Computed density of states near the Fermi level, degree of spin polarisation near the Fermi level and net spin moment per atom of selected crystals that contain silicon

For each of 9 crystals that contain silicon, the table records the density of states near the Fermi level, degree of spin polarisation near the Fermi level and net spin moment per atom as calculated with PBEsol in VASP 6.6.1.

| crystal | structure | DOS within 0.2 eV of the Fermi level (states/eV per atom) | degree of spin polarisation (%) | net moment per atom (μB) |
|---|---|---|---|---|
| SmRuSi | P4/nmm | 3.719 | 90.84 | 2.02 |
| CrIr3Si4 | R3 | 0.645 | 17.50 | 0.09 |
| Mn3Si | Pm-3n | 1.397 | 36.64 | 0.41 |
| VPt4Si3 | Pm | 0.595 | 25.51 | 0.22 |
| Co3Pt2Si3Ge2 | P3m1 | 0.863 | 37.05 | 0.17 |
| CrFe3Si4 | R3 | 0.758 | 9.99 | 0.17 |
| Co3Si2SeS | R3m | 0.638 | 5.13 | 0.04 |
| InFe2Co4Si | R-3m | 0.661 | 37.34 | 1.29 |
| Fe4Si3Sn | R3 | 0.882 | 64.79 | 0.50 |

There is a general tendency for the density of states near the Fermi level to be higher in crystals with a higher degree of spin polarisation near the Fermi level. One exception is VPt4Si3: its degree of spin polarisation near the Fermi level of 25.51 % is higher than the 9.99 % of CrFe3Si4, but its density of states near the Fermi level, 0.595 states/eV per atom, is lower than that of CrFe3Si4, 0.758 states/eV per atom. The density of states near the Fermi level ranges from 0.595 states/eV per atom for VPt4Si3 to 3.719 states/eV per atom for SmRuSi.